Below we give the defect formation energy and maximum shift of a host atom for 13 point defects in crystals that contain tellurium, as calculated with PET-OMAD-S+D3(BJ) in UPET.

```
crystal      crystal structure                                                                              defect  defect formation energy (eV)  max. shift of a host atom (Å)
Bi3Te2Se                  P3m1                                   Se-on-Bi antisite (site 6 of 6), cell of 36 atoms                        −0.218                            0.1
CdTe                  wurtzite                                                   Cu interstitial, cell of 37 atoms                         1.361                            0.1
Mg3TeSe2                 P-3m1                                                 Se-on-Te antisite, cell of 54 atoms                        −0.916                            0.1
InSbTe2Se                    –                                          Te-on-Se antisite, sheet, cell of 35 atoms                         0.420                            0.2
MgZnHgTe3                 P3m1                                                 Mg-on-Zn antisite, cell of 24 atoms                        −0.947                            0.2
MgCu2GeTe4                 I-4                                          Cu vacancy (site 1 of 2), cell of 31 atoms                         0.127                            0.2
Cd2TeS                   P-4m2                                                  S-on-Te antisite, cell of 32 atoms                        −0.792                            0.2
Ga4Te3S                   P3m1  Ga vacancy (site 1 of 4), −2% biaxial strain in the (0001) plane, cell of 31 atoms                         1.635                            0.9
Zn4TeSe2S                   Pm                                                    S interstitial, cell of 33 atoms                         1.169                            1.0
NaSbTeSe                Pmn2_1                                                   Se interstitial, cell of 33 atoms                         0.904                            1.2
MgCd3Te2Se2                 Pm                                                   Te interstitial, cell of 33 atoms                         1.426                            1.5
Mo2TeSe2S                 P3m1                                                   Te interstitial, cell of 25 atoms                         3.964                            2.7
MoTeSe                   P-6m2                                                   Te interstitial, cell of 25 atoms                         4.148                            2.8
```

- Averaged over the 8 crystals that contain selenium, the maximum shift of a host atom is 1.2 Å. The other crystals give a mean of 0.3 Å.
- A larger maximum shift of a host atom mostly goes with a higher defect formation energy in this set.
- The Mg-on-Zn antisite in MgZnHgTe3 and the Cu interstitial in CdTe illustrate a departure: the maximum shift of a host atom is 0.2 Å for the Mg-on-Zn antisite in MgZnHgTe3 and 0.1 Å for the Cu interstitial in CdTe, but the defect formation energy of the Mg-on-Zn antisite in MgZnHgTe3 (−0.947 eV) is lower than that of the Cu interstitial in CdTe (1.361 eV).
- We find a further counterexample in the Se interstitial in NaSbTeSe and the Ga vacancy in Ga4Te3S. With 1.2 Å, the Se interstitial in NaSbTeSe has the larger maximum shift of a host atom, while the Ga vacancy in Ga4Te3S reaches 0.9 Å. The defect formation energy of the Se interstitial in NaSbTeSe, however, is lower, at 0.904 eV compared with 1.635 eV for the Ga vacancy in Ga4Te3S.

We treat the defects as neutral and take the pure elements as the source and sink of the exchanged atoms.